## Calculated density and volume per atom of crystals with the zinc-blende structure

Calculations with LDA in VASP provide the density and volume per atom of 8 crystals with the zinc-blende structure, which are set out in the table below. The column of mean atomic masses stands apart from the rest, as these values follow from the formula rather than from the calculations.

| crystal | density (g/cm³) | volume per atom (Å³) | mean atomic mass (u) |
|---|---|---|---|
| TaN | 12.54 | 12.9 | 97 |
| IrP | 10.66 | 17.4 | 112 |
| InF | 4.75 | 23.4 | 67 |
| BeSe | 4.43 | 16.5 | 44 |
| GaF | 3.67 | 20.1 | 44 |
| NaI | 3.04 | 40.9 | 75 |
| RbBr | 2.64 | 51.9 | 83 |
| NaCl | 1.77 | 27.4 | 29 |

- Within this set, RbBr has the largest volume per atom, at 51.9 Å³, whereas TaN has the smallest volume per atom, at 12.9 Å³.
- Broadly speaking, the density falls as the volume per atom rises in this set, so that crystals with a larger volume per atom mostly show a lower density.
- The comparison between IrP and BeSe does not fit this picture. The volume per atom of IrP is 17.4 Å³, larger than the 16.5 Å³ of BeSe, but the density of IrP is higher, at 10.66 g/cm³ compared with 4.43 g/cm³.
- The greater density of IrP compared with BeSe, despite its larger volume per atom, follows from the mean atomic mass, which is 112 u for IrP and only 44 u for BeSe.

The densities obtained here are likely to be slightly too high, since LDA usually gives volumes slightly smaller than measured.